Density of states near the Fermi level and net spin moment per atom in a set of films with (100) faces

The density of states near the Fermi level and net spin moment per atom shown for the following 7 films with (100) faces were obtained by calculation, with LDA as the method and GPAW as the code.

```
crystal,crystal structure,film,DOS within 0.2 eV of the Fermi level (states/eV per atom),net moment per atom (μB)
MoSnO4(100),Cmmm,9.9 Å,0.541,0.154
TaMnGe4(100),C2/m,16.3 Å,0.575,0.180
MnGaSn(100),P4/nmm,8.1 Å,0.616,0.813
Mn3P2Te(100),–,"8 Å, Te at the surface",0.867,0.838
V5S2O8(100),–,"11 Å, S at the surface",0.639,0.247
CoRh(100),Pmmn,6.5 Å,1.705,1.034
V5Se2O8(100),–,"11 Å, Se at the surface",0.585,0.278
```

On the whole, the net spin moment per atom and the density of states near the Fermi level rise together: a larger net spin moment per atom mostly goes with a higher density of states near the Fermi level. For MnGaSn(100) and V5S2O8(100), the relation is reversed. The net spin moment per atom of MnGaSn(100) is larger (0.813 μB against 0.247 μB), but its density of states near the Fermi level is lower (0.616 states/eV per atom against 0.639 states/eV per atom).

The net spin moment per atom ranges from 0.154 μB for MoSnO4(100) to 1.034 μB for CoRh(100). The 3 crystals that contain oxygen have a mean net spin moment per atom of 0.226 μB, while the others have a mean of 0.716 μB.